# Survey of point defects in crystals that contain nitrogen with respect to gap between filled and empty levels and maximum atomic spin moment

This section reports calculated gap between filled and empty levels and maximum atomic spin moment for 11 point defects in crystals that contain nitrogen. All values were obtained with TPSS as implemented in VASP. The atomic positions and cell parameters were fixed at the result of a preceding relaxation with PBE.

```
crystal	crystal structure	defect	gap between filled and empty levels (eV)	max. spin moment of an atom (μB)
Sr2LiCoN2	P4_2/mnm	Li-on-Co antisite, cell of 24 atoms	0.458	1.6
Al5GaN6	P31m	C-doped, cell of 36 atoms	0.257	0.3
MgSiN2	Pna2_1	12.5% O	0.243	0.2
Si3N4	P31c	C-doped, cell of 28 atoms	0.203	0.4
ZnAl6SnN8	Pm	N vacancy (site 4 of 6), cell of 31 atoms	0.136	0.1
SiGe5N8	I-4	N vacancy (next to 3 Ge), cell of 27 atoms	0.054	0.2
SiGeSnN4	Cm	Ge vacancy (6-fold site), cell of 27 atoms	0.000	0.3
Si2GeN4	Pm	Si vacancy (site 4 of 4), cell of 27 atoms	0.000	0.3
Si5GeN8	R-3m	N vacancy (next to 4 Si), cell of 27 atoms	0.000	0.2
Si3Ge3N8	R3	Ge vacancy, cell of 27 atoms	0.000	0.5
Sr2NCl	R-3m	C-doped, cell of 28 atoms	0.000	0.4
```

Averaged over the 5 crystals that contain germanium, the gap between filled and empty levels is 0.011 eV. For the others, the average is 0.216 eV. Sorting the crystals by maximum atomic spin moment does not bring out any consistent trend in the gap between filled and empty levels.